### Table of density, formation energy and mean nearest-neighbour distance for crystals that contain oxygen

The values of density, formation energy and mean nearest-neighbour distance in this table are calculated, not measured. They come from MACE-MPA-0 runs in MACE for 10 crystals that contain oxygen.

| crystal | density (g/cm³) | formation energy (eV/atom) | mean nearest-neighbour distance (Å) |
|---|---|---|---|
| YInSeO (Pmm2) | 4.239 | -1.654 | 2.5046 |
| Zr4Te3SO4 (R3) | 6.718 | -2.165 | 2.3437 |
| Lu2SO2 (P-3m1) | 8.985 | -3.363 | 2.3270 |
| CaHf2PbO6 (Pmm2) | 8.112 | -3.092 | 2.1253 |
| ZrHfO4 (P2_1/c) | 7.087 | -3.597 | 2.1010 |
| LaAlO3 (R3m) | 5.166 | -3.182 | 1.9787 |
| Sc2GaInSiO8 (Cm) | 4.685 | -2.626 | 1.9305 |
| HfSiGeSnO8 (Cm) | 6.088 | -2.420 | 1.8803 |
| Cu2SeSO8 (Amm2) | 4.059 | -0.945 | 1.6435 |
| SiGeO4 (P6_3mc) | 2.374 | -2.325 | 1.6359 |

- The formation energy tends to fall as the density rises. Some crystals do not follow this.
- Zr4Te3SO4 and Sc2GaInSiO8 do not fit the tendency. The density is 6.718 g/cm³ for Zr4Te3SO4 and 4.685 g/cm³ for Sc2GaInSiO8. The formation energy is -2.165 eV/atom for Zr4Te3SO4 and -2.626 eV/atom for Sc2GaInSiO8, so the formation energy of Zr4Te3SO4 is higher.
- YInSeO too goes against the tendency when set beside SiGeO4. It has the higher density of the two, 4.239 g/cm³ compared with 2.374 g/cm³ for SiGeO4. Its formation energy, -1.654 eV/atom, is higher than the -2.325 eV/atom found for SiGeO4.